**Worked example: mean nearest-neighbour distance and formation energy of crystals of three elements**

In this example, 9 crystals of three elements are compared. Their mean nearest-neighbour distance and formation energy were calculated with r2SCAN+rVV10, using VASP.

```
crystal	mean nearest-neighbour distance (Å)	formation energy (eV/atom)
Si2GeSn2 (Imm2)	2.50	0.141
SnHCl2 (P2_1/c)	2.02	-0.668
CrTeO6 (P4mm)	1.77	-1.096
ZrSnSe4 (C2/m)	2.69	-0.951
LiAlI4 (P-4m2)	2.69	-0.942
HfSnS4 (P2/m)	2.54	-1.174
Al2Ge2O5 (P-3m1)	2.05	-1.923
ZrZnIr2 (Heusler)	2.73	-0.753
Zn4TeS3 (P-43m)	2.38	-0.840
```

The largest mean nearest-neighbour distance in the table is found for ZrZnIr2 (2.73 Å), and the smallest mean nearest-neighbour distance for CrTeO6 (1.77 Å). If the formation energy and the mean nearest-neighbour distance of the crystals are compared, no clear pattern is found.